**Crystals of space group I4/mmm that contain nitrogen: volume per atom, density of states near the Fermi level and density**

The table lists the volume per atom, density of states near the Fermi level and density of 13 crystals of space group I4/mmm that contain nitrogen. All values were calculated with PBE in VASP.

| crystal | volume per atom (Å³) | DOS within 0.2 eV of the Fermi level (states/eV per atom) | density (g/cm³) |
|---|---|---|---|
| HfCr2CN2 | 10.319 | 0.6 | 8.6 |
| Sc3BN4 | 10.684 | 0.0 | 3.9 |
| Nb2RuN3 | 10.694 | 0.5 | 8.5 |
| ZrHf2Ti2N5 | 11.055 | 0.4 | 9.2 |
| Ti4CN2 | 11.108 | 0.6 | 4.9 |
| Zr2HfTi2N5 | 11.167 | 0.4 | 7.8 |
| Hf4RuN5 | 11.423 | 0.3 | 12.9 |
| Zr2Hf2NbN5 | 11.685 | 0.3 | 10.0 |
| Zr2NbN3 | 11.700 | 0.4 | 7.5 |
| Ta4CN2 | 12.146 | 0.4 | 14.9 |
| WN | 12.296 | 0.4 | 13.4 |
| Zr2Nb2N3 | 12.885 | 0.5 | 7.6 |
| ZnN2 | 21.815 | 0.5 | 2.4 |

The volume per atom of ZnN2 is the largest in this set, at 21.815 Å³. At the other end, HfCr2CN2 has a volume per atom of 10.319 Å³. Knowing the density of a crystal in this table does not help predict its volume per atom. Density equals the mean atomic mass divided by the volume per atom. With the mass in u and the volume in Å³, the quotient is multiplied by 1.6605 to give g/cm³.